### Table of calculated formation energy, Young's modulus and volume per atom: crystals of space group P6_3/mmc

The following table gives the formation energy, Young's modulus and volume per atom of 12 crystals of space group P6_3/mmc, as calculated in UPET 0.3.1 with PET-MAD-S 1.6.

| crystal | formation energy (eV/atom) | Young's modulus (GPa) | volume per atom (Å³) |
|---|---|---|---|
| WMo2N3 | −0.45 | 443.1 | 9.989 |
| Hf4AlN3 | −1.54 | 296.1 | 13.604 |
| ScTaC2 | −0.71 | 291.7 | 11.751 |
| Ti2SiN | −1.33 | 258.2 | 12.403 |
| NaAgAs | −0.21 | 58.9 | 19.074 |
| NaIn2 | −0.25 | 48.9 | 26.173 |
| NaCuAs | −0.31 | 46.0 | 20.535 |
| NaCuSi | 0.13 | 44.7 | 20.468 |
| CdSe | −0.68 | 43.7 | 27.427 |
| NaAuAs | −0.37 | 36.3 | 23.630 |
| K2AgAs | −0.37 | 27.2 | 28.911 |
| NaBr | −1.84 | 12.6 | 32.205 |

- The highest Young's modulus in the table belongs to WMo2N3 (443.1 GPa), and the lowest belongs to NaBr (12.6 GPa).
- In most cases, a higher Young's modulus goes together with a smaller volume per atom.
- Compare NaIn2 and NaCuSi: the Young's modulus is higher for NaIn2 (48.9 GPa as opposed to 44.7 GPa), yet the volume per atom of NaIn2 is larger, at 26.173 Å³ against 20.468 Å³.
- The mean Young's modulus is 332.5 GPa for the 3 crystals that contain nitrogen, and 67.8 GPa for all the others.